This table covers 9 films that contain oxygen. Their electron affinity and mean nearest-neighbour distance come from r2SCAN+rVV10 calculations run in the unnamed plane-wave code.

| crystal | crystal structure | film | electron affinity (eV) | mean nearest-neighbour distance (Å) |
|---|---|---|---|---|
| Bi2SO2(100) | Pnnm | 7.6 Å | 3.14 | 2.2727 |
| In2O3(11-20) | R-3c | 11.0 Å | 5.83 | 2.0962 |
| Na2GaCoO4(010) | C2/m | 4.4 Å | 3.59 | 1.9598 |
| MgTiO3(0001) | R-3 | 9.2 Å | 1.93 | 1.8847 |
| Nb2O5(010) | Pmmn | 6.4 Å | 3.78 | 1.8649 |
| TiO2(110) | rutile | 13.0 Å | 5.25 | 1.8637 |
| WO3(100) | P4/ncc | 13.1 Å | 7.54 | 1.7875 |
| SiGeO4(110) | I4_1md | 8.6 Å | 5.03 | 1.7587 |
| BeO(100) | P4_2/mnm | 11.5 Å | 0.78 | 1.5779 |

The mean nearest-neighbour distance ranges from 1.5779 Å for BeO(100) to 2.2727 Å for Bi2SO2(100). Across the table, the mean nearest-neighbour distance says little about the electron affinity.